### Comparison of crystals of space group P3m1 that contain sulfur by volume per atom and density

We calculated the volume per atom and density of 10 crystals of space group P3m1 that contain sulfur with MACE-MPA-0 in MACE and list the results below. Unlike the other columns, the mean atomic mass comes from the formula, not from the calculations.

| crystal | mean atomic mass (u) | volume per atom (Å³) | density (g/cm³) |
|---|---|---|---|
| Zn2BeS3 | 39.3 | 18.286 | 3.571 |
| Zn6SeS5 | 52.6 | 20.776 | 4.206 |
| MgZn2CdS4 | 49.5 | 22.418 | 3.664 |
| MgZn3TeS3 | 55.5 | 23.140 | 3.985 |
| Mg8SeS7 | 31.1 | 23.721 | 2.178 |
| Zn5PbSe3S3 | 72.3 | 24.173 | 4.964 |
| Cd5HgS6 | 79.6 | 26.459 | 4.995 |
| Zn3Pb3SeS5 | 88.1 | 27.309 | 5.356 |
| Cd3TeSeS | 96.0 | 30.962 | 5.147 |
| ZnSn3S4 | 68.7 | 31.864 | 3.581 |

Crystals with a higher mean atomic mass tend to have a larger volume per atom as well. Zn6SeS5 is an exception: its mean atomic mass is higher than that of Mg8SeS7 (52.6 u against 31.1 u), yet its volume per atom is smaller (20.776 Å³ against 23.721 Å³).